### Table of band gaps for crystals of space group P6_222

For 8 crystals of space group P6_222, the band gaps were calculated with PBE, using Quantum ESPRESSO 7.5, and are given in the following table. The structures used here are those obtained earlier by relaxation with PBEsol. The mean atomic mass given in the table is not a result of the calculations but follows directly from the chemical formula.

<table>
<tr><th>crystal</th><th>band gap (eV)</th><th>mean atomic mass (u)</th></tr>
<tr><td>WPb2</td><td>0.000</td><td>199.41</td></tr>
<tr><td>TaGe2</td><td>0.000</td><td>108.74</td></tr>
<tr><td>SnO2</td><td>1.965</td><td>50.24</td></tr>
<tr><td>NbSi2</td><td>0.000</td><td>49.69</td></tr>
<tr><td>Mg2Ni</td><td>0.000</td><td>35.77</td></tr>
<tr><td>GeO2</td><td>3.290</td><td>34.88</td></tr>
<tr><td>TiO2</td><td>3.474</td><td>26.62</td></tr>
<tr><td>SiO2</td><td>5.642</td><td>20.03</td></tr>
</table>

The band gap and the mean atomic mass tend to move in opposite directions across the table. A counterexample is provided by SnO2 and Mg2Ni. The band gap is 1.965 eV for SnO2 and 0.000 eV for Mg2Ni, so that of SnO2 is larger. The mean atomic mass is 50.24 u for SnO2 and 35.77 u for Mg2Ni, so that of SnO2 is higher.